### Crystals of space group I4/mmm, with calculated band gaps

The table below lists band gaps for 14 crystals of space group I4/mmm, calculated with r2SCAN+D4 in VASP. Mean atomic masses follow from the formulas alone and are not part of the computed results.

```
crystal  mean atomic mass (u)  band gap (eV)
Bi2SeO2                 105.8           0.85
BaO2                     56.4           2.74
Bi2TeO2                 115.5           0.16
HgF                     109.8           1.54
LaC2                     54.3           0.00
HgI                     163.7           1.81
AgTeSe2                  98.4           0.00
AgTe2Se                 110.5           0.00
HgBr                    140.2           2.24
Bi2SO2                   96.4           1.18
BaAl4                    49.1           0.00
BaIn4                   119.3           0.00
LiCl                     21.2           6.44
HgCl                    118.0           2.72
```

With a band gap of 2.74 eV, BaO2 is close to HgCl (2.72 eV). The mean atomic mass of the two is nonetheless quite different, 56.4 u for BaO2 and 118.0 u for HgCl. The mean atomic mass does not follow the band gap in any evident way here. Averaged over the 3 crystals that contain tellurium, the band gap is 0.05 eV, against 1.77 eV for the remaining crystals.